### Calculated change in volume per atom, distance to the site's neighbours and maximum atomic spin moment for point defects in crystals that contain oxygen

Here you will find 7 point defects in crystals that contain oxygen together with their change in volume per atom, distance to the site's neighbours and maximum atomic spin moment. Every value comes from a PBEsol calculation run in VASP.

| crystal | crystal structure | defect | change in volume (%) | mean distance to neighbours (Å) | max. spin moment of an atom (μB) |
|---|---|---|---|---|---|
| FeCO3 | R-3c | 16.7% N | -1.390 | 1.30 | 3.7 |
| AlGaO3 | C2/m | 25% Ti | 1.523 | 2.04 | 0.8 |
| Sr4PtO6 | R-3c | Rh-doped, cell of 44 atoms | -0.320 | 2.04 | 0.5 |
| Al2GaInO6 | R3 | 8.33% N | 1.060 | 2.02 | 0.5 |
| Mg3Zn2O5 | C2/m | Au-doped, cell of 30 atoms | 2.911 | 2.29 | 0.5 |
| ZrTiPb2O6 | P4mm | Bi-doped, cell of 40 atoms | 2.500 | 2.14 | 0.2 |
| ScAlO3 | R3c | Hf-doped, cell of 40 atoms | 0.690 | 2.10 | 0.1 |

Among the crystals in the table, Au-doped Mg3Zn2O5 has the largest change in volume per atom at 2.911 %, and FeCO3 with 16.7% N has the smallest at -1.390 %. There is a general trend in the table for the distance to the site's neighbours to be larger where the change in volume per atom is larger. An example that goes the other way: the change in volume per atom of AlGaO3 with 25% Ti (1.523 %) is larger than that of Hf-doped ScAlO3 (0.690 %), and still AlGaO3 with 25% Ti has a smaller distance to the site's neighbours, 2.04 Å compared with 2.10 Å.